We run VASP 6.6.1 with r2SCAN+SOC on 8 crystals of three elements and report their calculated minimum direct gap and effective electron mass in the table. We take the crystal structures as relaxed with r2SCAN and do not relax them again. The column for mean atomic mass follows directly from each formula and involves no calculation of the crystal.

```
crystal          structure  minimum direct gap (eV)  electron mass (mₑ)  mean atomic mass (u)
Cd2TeSe              P-4m2                    0.701                0.08                 107.8
BaCu2Se2            I4/mmm                    0.629                0.26                  84.5
Ca2AsI                P3m1                    2.484                0.76                  70.5
Si2Ge3Sn              Imm2                    0.813                0.26                  65.5
MgWN2             P6_3/mmc                    1.667                0.48                  59.0
SrSnO3    cubic perovskite                    2.912                0.22                  50.9
CsLi3S2              P-3m1                    3.288                0.44                  36.3
MgZrN2                P3m1                    3.394                0.84                  35.9
```

Of all entries, MgZrN2 has the largest minimum direct gap, at 3.394 eV, and BaCu2Se2 has the smallest, at 0.629 eV. Crystals with a larger minimum direct gap mostly have a lower mean atomic mass. Cd2TeSe and BaCu2Se2 run against this tendency: Cd2TeSe has the larger minimum direct gap of the two (0.701 eV against 0.629 eV), yet its mean atomic mass, 107.8 u, is higher than that of BaCu2Se2, 84.5 u.